### Crystals of two elements: Grüneisen parameter, Debye temperature and elastic constant C12

Entries: 9 crystals of two elements. For each, Grüneisen parameter, Debye temperature and elastic constant C12 as calculated with PET-OMAD-S (UPET 0.3.1).

```
crystal     structure  Grüneisen parameter at 300 K  elastic Debye temperature (K)  C12 (GPa)
OsS2             Pa-3                         1.554                         488.28       81.5
Na2O     antifluorite                         1.421                         479.45       20.8
LiCl        rock salt                         2.054                         427.12       19.9
Ta2Be          I4/mcm                         1.629                         358.47       93.5
LiIr          WC type                         1.791                         315.37      203.3
BaS3          P-42_1m                         1.642                         277.74       38.2
InF3             R-3c                         0.640                         273.33       -9.7
GaSb         wurtzite                         0.736                         235.82       34.0
InAs        rock salt                         1.912                         229.13       27.4
```

In this set, Grüneisen parameter does not follow elastic constant C12 in any clear way. The highest elastic constant C12 belongs to LiIr (203.3 GPa) and the lowest to InF3 (-9.7 GPa).